The table below lists the ionisation energy, electron affinity and minimum direct gap of 9 films that contain lithium, all calculated with HSE06@PBE in GPAW. The geometries were taken from an earlier relaxation with PBEsol.

| crystal | crystal structure | film | ionisation energy (eV) | electron affinity (eV) | minimum direct gap (eV) |
|---|---|---|---|---|---|
| NaLiS2(010) | C2/m | 11.4 Å | 5.4 | 3.23 | 2.49 |
| Li2PtF6(001) | P4_2/mnm | 9.2 Å | 8.5 | 3.84 | 4.71 |
| LiHC2O2(010) | P-1 | 14.1 Å | 7.3 | 2.79 | 4.52 |
| LiInO2(100) | I4_1/amd | 10.8 Å | 6.6 | 3.35 | 3.55 |
| LiAsSe2(110) | C2/m | 16.2 Å | 5.3 | 4.76 | 0.49 |
| NaLiY2Se4(010) | C2/m | 6.1 Å | 5.0 | 2.67 | 2.30 |
| LiMgN(101) | P4_2/mmc | 8.6 Å | 4.0 | 1.89 | 2.15 |
| NaLiSb2Se4(010) | Cm | 11.5 Å | 5.0 | 4.14 | 0.92 |
| LiGaS2(10-10) | P-3m1 | 15.3 Å | 6.9 | 4.59 | 2.42 |

The ionisation energy and the minimum direct gap broadly move together here, with a higher ionisation energy typically paired with a larger minimum direct gap. One exception to this is LiAsSe2(110), which has a higher ionisation energy than LiMgN(101) (5.3 eV against 4.0 eV), yet its minimum direct gap of 0.49 eV is smaller than the 2.15 eV of LiMgN(101). Looking at the minimum direct gap, the values span from 0.49 eV for LiAsSe2(110) to 4.71 eV for Li2PtF6(001).